# Calculated density of states near the Fermi level and mean nearest-neighbour distance of films with (001) faces

This table holds calculated values of the density of states near the Fermi level and mean nearest-neighbour distance for 9 films with (001) faces. All calculations used LDA and were run in VASP 6.6.1.

```
crystal,crystal structure,film,DOS within 0.2 eV of the Fermi level (states/eV per atom),mean nearest-neighbour distance (Å)
BaSrIrO4(001),–,"13 Å, Sr at the surface",0.54,2.17
PdSe2(001),Pa-3,6.1 Å,0.25,2.46
VNi2(001),Immm,3.7 Å,2.03,2.47
ThN(001),rock salt,12.8 Å,0.43,2.48
WSi2(001),I4/mmm,15.6 Å,0.37,2.55
VW2(001),–,"13 Å, W at the surface",0.71,2.56
TiGe2(001),Fddd,10.9 Å,0.74,2.60
Al5Cu(001),P2/m,6.7 Å,0.52,2.71
Al(001),fcc,14.1 Å,0.45,2.81
```

For these crystals, knowing the mean nearest-neighbour distance tells you little about the density of states near the Fermi level. VNi2(001) has the highest density of states near the Fermi level in the table, 2.03 states/eV per atom, and PdSe2(001) the lowest, 0.25 states/eV per atom.